Below are the change in volume per atom and distance to the site's neighbours of 19 point defects in crystals that contain gallium. The calculations used SevenNet-0 as implemented in SevenNet.

```
crystal      crystal structure                      defect  change in volume (%)  mean distance to neighbours (Å)
Al3GaInN5                  R3m  Zn-doped, cell of 40 atoms                -1.412                            2.012
Al2GaIn4P7                 R3m                      25% Zn                -3.362                            2.423
AlGaO3                      Cm                    16.7% Pb                 5.188                            2.149
Ga3InN4                   P3m1                    16.7% Mn                -0.050                            1.987
GaIn3O6                     R3                     8.33% P                 6.548                            2.486
GaInAg2O4                P-6m2                     12.5% N                 0.904                            2.038
LiGaTe2                  I-42d  Cd-doped, cell of 40 atoms                 0.699                            2.844
Ga2Te5                    I4/m  Sn-doped, cell of 28 atoms                 1.349                            2.825
Al2GaInSb4               P-4m2  Zn-doped, cell of 32 atoms                -0.502                            2.680
GaIn2Sb3                  Imm2  Cd-doped, cell of 30 atoms                 0.863                            2.839
GaN                zinc blende  Hg-doped, cell of 32 atoms                 2.208                            2.213
LiMg6GaO8               P4/mmm  Au-doped, cell of 32 atoms                 3.995                            2.290
ZnGa2O4                 spinel  Au-doped, cell of 28 atoms                 2.889                            2.165
AlGaFe3                   R-3m                    16.7% Cd                 0.985                            2.792
Sr2AlGa3Au4               C222  Pd-doped, cell of 30 atoms                -0.541                            2.530
Al3Ga2                    C2/m  Zn-doped, cell of 30 atoms                -0.371                            2.887
Al3GaO6                     R3  Zn-doped, cell of 40 atoms                 1.931                            2.094
Ga2In5Sb7                  R3m                    14.3% Te                 1.725                            2.990
Li2GaAu                  F-43m  Mn-doped, cell of 32 atoms                -0.573                            2.729
```

The change in volume per atom does not follow the distance to the site's neighbours in any clear way here. The change in volume per atom is largest for GaIn3O6 with 8.33% P, at 6.548 %, and smallest for Al2GaIn4P7 with 25% Zn, at -3.362 %.